This table collects calculated band gaps for 6 crystals with the zinc-blende structure. The method throughout is G0W0@PBE, and the program is ABINIT. The crystal structures were relaxed beforehand with PBEsol, a different method from the one used for the values here. The mean atomic mass listed here follows from the formula alone and is not an output of the calculations.

```
crystal  mean atomic mass (u)  band gap (eV)
InP                        73            1.3
ZnTe                       96            2.1
SiC                        20            2.1
GaN                        42            2.7
BeS                        21            4.6
CsCl                       84            7.2
```

Of the crystals listed, CsCl has the largest band gap, at 7.2 eV, and InP has the smallest band gap, at 1.3 eV. For these crystals the band gap and the mean atomic mass appear unrelated, at least in any way that is clear from the table.